The values in this table come from SevenNet-0 calculations in SevenNet 0.13.0 and cover the volume per atom and density of 11 crystals of space group Im-3. The calculations do not produce the mean atomic mass. It comes directly from the chemical formula.

```
crystal      volume per atom (Å³)  mean atomic mass (u)  density (g/cm³)
IrSb3                        25.9                139.38            8.929
LaFe4Sb12                    22.9                107.26            7.791
BaFe4Sb12                    23.3                107.17            7.629
CaFe4Sb12                    22.9                101.45            7.370
FeSb3                        23.9                105.28            7.330
PdSb3                        27.0                117.93            7.245
CoAs3                        17.7                 70.92            6.645
SrMn7O12                     10.7                 33.21            5.147
CaTi4Cu3O12                  10.4                 30.71            4.922
NbAl12                       16.9                 32.05            3.141
TiAl12                       16.7                 28.59            2.839
```

- CaTi4Cu3O12 marks the lower end of the volume per atom values with 10.4 Å³, and PdSb3 the upper end with 27.0 Å³.
- Crystals with a higher mean atomic mass mostly have a larger volume per atom as well.
- The tendency does not hold between LaFe4Sb12 and FeSb3: the mean atomic mass is 107.26 u for LaFe4Sb12 and 105.28 u for FeSb3, but the volume per atom is 22.9 Å³ for LaFe4Sb12 and 23.9 Å³ for FeSb3, so LaFe4Sb12 has the smaller volume per atom.
- For the 6 crystals that contain antimony, the mean volume per atom comes to 24.3 Å³. The remaining crystals average 14.5 Å³.